What this table holds is the longitudinal speed of sound and bulk modulus of 8 crystals that contain tin. None of it is measured: every value comes from PBEsol calculations run in VASP 6.6.1.

```
crystal,longitudinal speed of sound (km/s),bulk modulus (GPa)
SnSiO4 (F-43m),7.32,109.34
ZrGe2SnO8 (C222),6.74,170.27
W3SnO8 (Immm),6.10,234.95
Zr3TiNi4Sn4 (P-43m),5.52,134.79
Si4GeSn3 (P-43m),5.20,65.15
Sn4Pb2Te3Se3 (P2/m),3.53,49.83
SiSn2Pb (P-4m2),3.43,44.55
BaSrSn (half-Heusler),3.06,24.13
```

Looking across the table, a higher bulk modulus tends to come with a higher longitudinal speed of sound. The tendency does not hold for every pair. W3SnO8 has the higher bulk modulus (234.95 GPa against 109.34 GPa for SnSiO4), yet its longitudinal speed of sound of 6.10 km/s is lower than that of SnSiO4, at 7.32 km/s.

The 3 crystals that contain oxygen have a mean longitudinal speed of sound of 6.72 km/s, while the others average 4.15 km/s. If you run down the column, SnSiO4 has the highest longitudinal speed of sound at 7.32 km/s, and BaSrSn has the lowest at 3.06 km/s.